For 13 crystals of space group Cm the maximum zone-centre phonon frequency without LO shift and shear modulus were computed with GFN1-xTB, using tblite, and the results are listed below.

```json
[
  {"crystal": "B6AsN5", "max. phonon at Γ, no LO shift (cm⁻¹)": 1070.96, "shear modulus (GPa)": 238.5},
  {"crystal": "B6AsP5", "max. phonon at Γ, no LO shift (cm⁻¹)": 774.40, "shear modulus (GPa)": 133.8},
  {"crystal": "B3AsPN", "max. phonon at Γ, no LO shift (cm⁻¹)": 918.88, "shear modulus (GPa)": 115.4},
  {"crystal": "Si3Ge2SnC2", "max. phonon at Γ, no LO shift (cm⁻¹)": 762.84, "shear modulus (GPa)": 55.9},
  {"crystal": "SiGe", "max. phonon at Γ, no LO shift (cm⁻¹)": 429.19, "shear modulus (GPa)": 40.2},
  {"crystal": "Al5GaP5N", "max. phonon at Γ, no LO shift (cm⁻¹)": 428.48, "shear modulus (GPa)": 37.4},
  {"crystal": "Al4Ga2AsP5", "max. phonon at Γ, no LO shift (cm⁻¹)": 400.29, "shear modulus (GPa)": 36.6},
  {"crystal": "AlGaInP3", "max. phonon at Γ, no LO shift (cm⁻¹)": 395.59, "shear modulus (GPa)": 34.0},
  {"crystal": "Si5Ge8Sn3", "max. phonon at Γ, no LO shift (cm⁻¹)": 357.69, "shear modulus (GPa)": 32.4},
  {"crystal": "AlGa2In3P6", "max. phonon at Γ, no LO shift (cm⁻¹)": 387.34, "shear modulus (GPa)": 31.8},
  {"crystal": "Al5In3P8", "max. phonon at Γ, no LO shift (cm⁻¹)": 405.38, "shear modulus (GPa)": 31.0},
  {"crystal": "Al6GaAs6P", "max. phonon at Γ, no LO shift (cm⁻¹)": 408.41, "shear modulus (GPa)": 29.7},
  {"crystal": "Ga5SbAs3P", "max. phonon at Γ, no LO shift (cm⁻¹)": 299.00, "shear modulus (GPa)": 29.7}
]
```

In most cases, a crystal whose shear modulus is higher also has a maximum zone-centre phonon frequency without LO shift that is higher. Si5Ge8Sn3 goes against this. Its shear modulus is higher than that of Al6GaAs6P (32.4 GPa against 29.7 GPa), yet its maximum zone-centre phonon frequency without LO shift is lower (357.69 cm⁻¹ against 408.41 cm⁻¹).